For this exercise, the band gaps of 10 crystals of four elements were calculated with HSE06, using VASP, and collected in the table below. The calculations started from structures that had been relaxed with PBEsol. Only the mean atomic mass was independent of the calculations, being fixed by the formula of each crystal.

```json
[
  {"crystal": "AlIn2Sb2N (P3m1)", "mean atomic mass (u)": 86, "band gap (eV)": 0.000},
  {"crystal": "MgSnPbSe3 (P3m1)", "mean atomic mass (u)": 98, "band gap (eV)": 0.516},
  {"crystal": "Cd4Hg2Se3S3 (P3m1)", "mean atomic mass (u)": 99, "band gap (eV)": 0.828},
  {"crystal": "ZrHfTi2S8 (P422)", "mean atomic mass (u)": 52, "band gap (eV)": 0.972},
  {"crystal": "Ba2TaAlO6 (P4/mmm)", "mean atomic mass (u)": 58, "band gap (eV)": 2.201},
  {"crystal": "La2MnNiO6 (R-3)", "mean atomic mass (u)": 49, "band gap (eV)": 2.535},
  {"crystal": "InAgW2O8 (P2)", "mean atomic mass (u)": 60, "band gap (eV)": 2.537},
  {"crystal": "SrTiAl2O6 (R32)", "mean atomic mass (u)": 29, "band gap (eV)": 3.080},
  {"crystal": "Sc2ZrPbO6 (R32)", "mean atomic mass (u)": 48, "band gap (eV)": 3.533},
  {"crystal": "Ti2GeSnO8 (R3m)", "mean atomic mass (u)": 35, "band gap (eV)": 5.387}
]
```

On the whole, the band gap was smaller where the mean atomic mass was higher. This did not hold for Cd4Hg2Se3S3 and AlIn2Sb2N. Although the mean atomic mass was higher for Cd4Hg2Se3S3 (99 u) than for AlIn2Sb2N (86 u), the band gap of Cd4Hg2Se3S3 (0.828 eV) was larger than that of AlIn2Sb2N (0.000 eV). The largest band gap in the table belonged to Ti2GeSnO8, at 5.387 eV, while AlIn2Sb2N had the smallest band gap, at 0.000 eV.